# Computed mean nearest-neighbour distance and minimum direct gap of films with (001) faces

The table lists the mean nearest-neighbour distance and minimum direct gap of 12 films with (001) faces, all calculated with PBEsol in Quantum ESPRESSO.

| crystal | crystal structure | film | mean nearest-neighbour distance (Å) | minimum direct gap (eV) |
|---|---|---|---|---|
| NaMgF3(001) | Pnma | 5.3 Å | 1.9986 | 5.65 |
| CaCl2(001) | Pnnm | 4.1 Å | 2.5986 | 5.64 |
| NaCl(001) | rock salt | 8.4 Å | 2.7785 | 5.01 |
| NaVO3(001) | C2/c | 11.1 Å | 1.8070 | 3.00 |
| TlI(001) | – | 8 Å, Tl at the surface | 3.1322 | 2.99 |
| HfTiO4(001) | P2_1 | 5.1 Å | 1.8861 | 2.91 |
| YVO4(001) | I4_1/a | 11.1 Å | 1.8088 | 2.77 |
| MgGeO3(001) | Pnma | 9.9 Å | 1.9039 | 2.01 |
| NaIO4(001) | I4_1/a | 14.7 Å | 1.9102 | 1.98 |
| SnS2(001) | Fd-3m | 5.2 Å | 2.4756 | 1.37 |
| Sr2Cd3O5(001) | – | 12 Å, Sr at the surface | 2.3466 | 0.87 |
| Sc2GaN3(001) | I4/mmm | 13.2 Å | 2.1169 | 0.20 |

No crystal in the table exceeds TlI(001) in mean nearest-neighbour distance (3.1322 Å), and none falls below NaVO3(001) (1.8070 Å). The mean nearest-neighbour distance and the minimum direct gap show no evident connection here.